**Mean nearest-neighbour distance, density and maximum zone-centre phonon frequency without LO shift for a set of crystals of space group C2/m that contain germanium**

For 6 crystals of space group C2/m that contain germanium, the following table gives the mean nearest-neighbour distance, density and maximum zone-centre phonon frequency without LO shift as calculated with Tersoff in LAMMPS. The column for mean atomic mass comes from the formula alone and not from the calculations.

```
crystal  mean nearest-neighbour distance (Å)  mean atomic mass (u)  density (g/cm³)  max. phonon at Γ, no LO shift (cm⁻¹)
Si3Ge                                   2.36                    39            3.156                                529.39
Si2Ge                                   2.37                    43            3.419                                531.77
Si3Ge2                                  2.37                    46            3.627                                525.23
SiGe2                                   2.39                    58            4.419                                497.89
SiGe3                                   2.41                    61            4.655                                490.33
Ge                                      2.45                    73            5.033                                338.86
```

The maximum zone-centre phonon frequency without LO shift is highest for Si2Ge, at 531.77 cm⁻¹, and lowest for Ge, at 338.86 cm⁻¹. Crystals with a higher maximum zone-centre phonon frequency without LO shift tend to have a lower mean atomic mass, though the relation is not strict. Compared with Si3Ge, Si2Ge has a higher maximum zone-centre phonon frequency without LO shift, 531.77 cm⁻¹ against 529.39 cm⁻¹, but a mean atomic mass that is higher, 43 u against 39 u.